**Crystals of space group P4/mmm that contain oxygen compared by elastic constant C13, shear modulus, bulk modulus and mean nearest-neighbour distance**

This table contains calculated values of elastic constant C13, shear modulus, bulk modulus and mean nearest-neighbour distance for 8 crystals of space group P4/mmm that contain oxygen. All calculations were done in UPET 0.3.1 using PET-MAD-S 1.6.

| crystal | C13 (GPa) | shear modulus (GPa) | bulk modulus (GPa) | mean nearest-neighbour distance (Å) |
|---|---|---|---|---|
| IrWO6 | 45 | 118.08 | 223.5 | 1.88 |
| MoTe2O9 | 8 | 128.86 | 189.0 | 1.89 |
| Ba2TiMoO6 | 101 | 104.10 | 169.3 | 2.16 |
| Sr2ZrHfO6 | 70 | 99.32 | 162.4 | 2.23 |
| Ba2ZrSnO6 | 78 | 101.28 | 153.1 | 2.25 |
| Ba2TaInO6 | 75 | 86.94 | 144.9 | 2.18 |
| Ba2HfPbO6 | 70 | 88.54 | 139.5 | 2.27 |
| Ba2ZrPbO6 | 66 | 86.36 | 134.9 | 2.28 |

The largest mean nearest-neighbour distance in the table is that of Ba2ZrPbO6, 2.28 Å, and the smallest is that of IrWO6, 1.88 Å. Crystals with a larger mean nearest-neighbour distance mostly have a lower bulk modulus. The trend is broken by Sr2ZrHfO6 and Ba2TaInO6. With 2.23 Å, Sr2ZrHfO6 has a larger mean nearest-neighbour distance than Ba2TaInO6 with 2.18 Å, but the bulk modulus of Sr2ZrHfO6 (162.4 GPa) is higher than that of Ba2TaInO6 (144.9 GPa).